Energy above the bulk, mean nearest-neighbour distance and density of states near the Fermi level of sheets that contain germanium

Values of energy above the bulk, mean nearest-neighbour distance and density of states near the Fermi level are given for 8 sheets that contain germanium. All were obtained from rev-vdW-DF2 calculations performed with VASP.

| crystal | form | energy above the bulk (J/m²) | mean nearest-neighbour distance (Å) | DOS within 0.2 eV of the Fermi level (states/eV per atom) |
|---|---|---|---|---|
| GaGeSbTe4 | single layer | 0.4 | 2.91 | 0.4 |
| MnGe2Te4 | single layer | 0.4 | 2.74 | 0.4 |
| GeSnSe4 | 2 layers | 0.3 | 2.63 | 0.2 |
| Ga2GePbTe2 | 2 layers | 0.3 | 2.63 | 0.1 |
| GeSe2 | 4 layers | 0.3 | 2.59 | 0.3 |
| VGe2As | 2 layers | 0.7 | 2.50 | 0.5 |
| VInGeC | 3 layers | 0.5 | 2.32 | 0.4 |
| Si4Ge2SnC3 | single layer | 0.3 | 2.04 | 0.2 |

The highest and lowest values of the density of states near the Fermi level are those of VGe2As (0.5 states/eV per atom) and Ga2GePbTe2 (0.1 states/eV per atom). In general, the energy above the bulk is higher where the density of states near the Fermi level is higher.